# Density and volume per atom of crystals that contain copper

Using PW91 in GPAW, we obtained the density and volume per atom of 9 crystals that contain copper. The table shows them. The mean atomic mass is not a calculated result. It follows from the formula.

\begin{tabular}{lrrr}
\hline
crystal & mean atomic mass (u) & density (g/cm³) & volume per atom (Å³) \\
\hline
CuPt (WC type) & 129.3 & 15.222 & 14.11 \\
InCuO2 (P-6m2) & 52.6 & 6.370 & 13.71 \\
Y2ZnCu (Heusler) & 76.7 & 5.815 & 21.90 \\
InCuTe2 (I-42d) & 108.4 & 5.800 & 31.03 \\
ZnCu2GeTe4 (I-42m) & 96.9 & 5.771 & 27.89 \\
InCuSe2 (I-42d) & 84.1 & 5.503 & 25.37 \\
ScAlCu2O4 (P-3m1) & 32.9 & 4.689 & 11.64 \\
CuScO2 (P-6m2) & 35.1 & 4.682 & 12.46 \\
GaCuS2 (I-42d) & 49.3 & 4.231 & 19.36 \\
\hline
\end{tabular}

For volume per atom, InCuTe2 stands at the top with 31.03 Å³. ScAlCu2O4 stands at the bottom with 11.64 Å³. In most cases, a larger volume per atom goes with a higher mean atomic mass. Compare InCuSe2 with CuPt. The volume per atom of InCuSe2 is larger, at 25.37 Å³ against 14.11 Å³. But its mean atomic mass is lower, at 84.1 u against 129.3 u. The 3 crystals that contain oxygen have a mean volume per atom of 12.60 Å³. The others have a mean of 23.28 Å³.